Below are PBE values of band gap, maximum zone-centre phonon frequency without LO shift and formation energy for 14 crystals of space group P3m1, obtained with VASP 6.6.1.

<table>
<tr><th>crystal</th><th>band gap (eV)</th><th>max. phonon at Γ, no LO shift (cm⁻¹)</th><th>formation energy (eV/atom)</th></tr>
<tr><td>BaSrReSnO6</td><td>0.0</td><td>770</td><td>-1.93</td></tr>
<tr><td>Mg3Zn2CdS6</td><td>1.9</td><td>394</td><td>-1.07</td></tr>
<tr><td>LiAuCl2</td><td>1.3</td><td>333</td><td>-0.86</td></tr>
<tr><td>Zn5CdSe2S4</td><td>1.3</td><td>324</td><td>-0.73</td></tr>
<tr><td>LiInTe2</td><td>0.0</td><td>336</td><td>-0.57</td></tr>
<tr><td>SrGaSiH</td><td>0.5</td><td>1069</td><td>-0.41</td></tr>
<tr><td>Cd2SbCl</td><td>0.0</td><td>164</td><td>-0.34</td></tr>
<tr><td>ZnSnTeSe</td><td>0.4</td><td>178</td><td>-0.33</td></tr>
<tr><td>Cu2AsCl</td><td>0.0</td><td>275</td><td>-0.10</td></tr>
<tr><td>CdSiN2</td><td>0.0</td><td>1040</td><td>-0.06</td></tr>
<tr><td>TiAlAg</td><td>0.0</td><td>286</td><td>-0.06</td></tr>
<tr><td>ZrCdSeC</td><td>0.9</td><td>736</td><td>0.03</td></tr>
<tr><td>AlBBiAs</td><td>0.0</td><td>570</td><td>0.20</td></tr>
<tr><td>HgSiBiN</td><td>0.0</td><td>782</td><td>0.48</td></tr>
</table>

The maximum zone-centre phonon frequency without LO shift is highest for SrGaSiH, at 1069 cm⁻¹, and lowest for Cd2SbCl, at 164 cm⁻¹. Maximum zone-centre phonon frequency without LO shift and formation energy show no clear relation in this table. The 3 crystals that contain silicon have a mean maximum zone-centre phonon frequency without LO shift of 964 cm⁻¹, against 397 cm⁻¹ for the rest.